### Formation energy, volume per atom, lattice parameter c and lattice parameter b for a set of crystals of space group Fddd that contain phosphorus

Below are 6 crystals of space group Fddd that contain phosphorus with their formation energy, volume per atom, lattice parameter c and lattice parameter b, all calculated with PBE using VASP.

```
crystal  formation energy (eV/atom)  volume per atom (Å³)   c (Å)  b (Å)
NdNi2P4                       -0.71                  16.4  19.217   9.29
SrCo2P4                       -0.66                  16.6  19.137   9.34
SrNi2P4                       -0.66                  17.0  19.004   9.59
KNi2P4                        -0.40                  17.1  19.033   9.62
SrMn2P4                       -0.59                  17.3  19.267   9.45
BaFe2P4                       -0.62                  17.5  19.113   9.51
```

Crystals with a larger lattice parameter c mostly have a smaller lattice parameter b. KNi2P4 and SrNi2P4 go against it. Although the lattice parameter c of KNi2P4 (19.033 Å) is larger than that of SrNi2P4 (19.004 Å), its lattice parameter b (9.62 Å) is larger than the 9.59 Å of SrNi2P4.